### Calculated elastic constant C11, volume per atom and elastic constant C12 for crystals that contain arsenic

This table covers 10 crystals that contain arsenic. It shows elastic constant C11, volume per atom and elastic constant C12. These were computed with PBE, using CP2K.

```
crystal	C11 (GPa)	volume per atom (Å³)	C12 (GPa)
In3Sb2As (I-4m2)	71	34.49	18
La2AsClF2 (P4mm)	121	20.93	37
PdAs2 (Pa-3)	215	18.91	55
Al4AsP3 (P-43m)	120	21.56	57
Al4AsP2N (R3m)	127	18.81	72
LiAsSe2 (R-3m)	102	21.05	24
HfAs (rock salt)	312	19.92	32
AlBSbAs (R3m)	154	21.26	35
CdGeAs2 (I-42d)	80	26.53	40
GaInAs2 (P-4m2)	97	26.84	24
```

In3Sb2As has the largest volume per atom, at 34.49 Å³. Al4AsP2N has the smallest, at 18.81 Å³. As a rule, a higher elastic constant C11 comes with a smaller volume per atom. The rule is not strict. HfAs and Al4AsP2N are one exception. The elastic constant C11 of HfAs is higher (312 GPa against 127 GPa). But its volume per atom is larger (19.92 Å³ against 18.81 Å³).

Volumes from PBE are usually slightly larger than measured ones, and densities slightly lower. These calculations do not show whether all of these crystals can be made. Some exist only on paper.